Computed formation energy, elastic constant C44 and volume per atom of crystals that contain copper

The table below lists formation energy, elastic constant C44 and volume per atom for 16 crystals that contain copper. These are calculated values, obtained with SevenNet-0 using SevenNet.

```
crystal       structure  formation energy (eV/atom)  C44 (GPa)  volume per atom (Å³)
Cu2ICl             P3m1                       −0.33        8.4                 23.71
CuInS2         P6_3/mmc                       −0.37        3.8                 23.40
Cu2AgSn           F-43m                        0.11        4.0                 16.30
Li3Cu        Cu3Au type                        0.02        9.8                 15.19
SrScCu10         P6/mmm                       −0.09       32.0                 14.99
InCoCu             P3m1                        0.31       39.1                 14.94
NaCu3O2            R-3m                       −0.68        4.3                 14.69
TaCu2Rh          P4/mmm                       −0.08       45.3                 14.03
NiCu4Ag2Pt       P4/mmm                        0.06       50.9                 13.69
GaInCuAgO4         P3m1                       −1.18       13.3                 13.37
Mn3Al6CoCu2      P4/mmm                       −0.33       89.6                 12.90
MgCdCu2O4          P3m1                       −1.10       23.6                 12.61
MgZn2CuO4         P-42m                       −1.46       49.5                 12.30
TiCo3Cu4           P3m1                        0.07       20.2                 11.93
Fe2Co3Cu3         P-4m2                        0.11       63.4                 11.36
Co3Ni3Cu2          P4mm                        0.09       77.5                 11.13
```

At the top end of the elastic constant C44 column sits Mn3Al6CoCu2 with 89.6 GPa. At the bottom end sits CuInS2 with 3.8 GPa. On the whole, the elastic constant C44 goes down as the volume per atom goes up: where the volume per atom is larger, the elastic constant C44 is usually lower. NiCu4Ag2Pt goes against this. Its volume per atom is larger than that of TiCo3Cu4 (13.69 Å³ against 11.93 Å³), yet its elastic constant C44 is higher (50.9 GPa against 20.2 GPa).